For 16 point defects in crystals that contain gallium I ran LDA calculations in CP2K to get the change in volume per atom and distance to the site's neighbours. The values are in the table.

```
crystal       crystal structure                                                                defect  change in volume (%)  mean distance to neighbours (Å)
AlGa2N3                    Immm                                                               16.7% C                 2.070                             2.09
Sc2AlGaN4                   I-4                                            In-doped, cell of 32 atoms                 2.458                             2.13
Al2GaBP4                   Pmm2                                            Si-doped, cell of 32 atoms                 2.302                             2.32
GaAlP2                       Pm                                                                25% Zn                -0.677                             2.33
Ga3SbP2                    P3m1                                                              16.7% Zn                -1.226                             2.36
Al3Ga4BAs4N4               P3m1                                            Se-doped, cell of 32 atoms                 0.596                             2.38
Al4Ga4SbAs7                  Pm                                            Zn-doped, cell of 32 atoms                -0.406                             2.42
GaBAs2                      R3m                                            Sn-doped, cell of 28 atoms                 1.723                             2.50
Ga3Sb2P                    P3m1                                                              16.7% Ge                 1.370                             2.54
AlGa4P5                     R3m                                                                25% Sn                 5.895                             2.56
Ga2SbP                      R3m                                                              12.5% Cd                 1.596                             2.60
Ga3InSb2As2                P3m1  Al-doped, +1.6% biaxial strain in the (0001) plane, cell of 32 atoms                -0.034                             2.61
AlGaIn3P5                  Imm2                                                                20% Se                 4.827                             2.63
GaAs                zinc blende                                            Cl-doped, cell of 54 atoms                 1.707                             2.66
Al4GaSb2As3                 R3m                                            Sn-doped, cell of 30 atoms                 2.095                             2.72
GaAgTe2                   I-42d                                            In-doped, cell of 32 atoms                 1.269                             2.77
```

AlGa4P5 with 25% Sn has the largest change in volume per atom in the table (5.895 %), and Ga3SbP2 with 16.7% Zn has the smallest change in volume per atom (-1.226 %). I checked whether the change in volume per atom tracks the distance to the site's neighbours, and in this set it does not in any clear way. Al-doped Ga3InSb2As2 and AlGaIn3P5 with 20% Se have nearly the same distance to the site's neighbours (2.61 Å and 2.63 Å), but clearly different changes in volume per atom (-0.034 % and 4.827 %). Averaged over the 6 crystals that contain antimony, the change in volume per atom is 0.566 %. For the rest it is 2.217 %.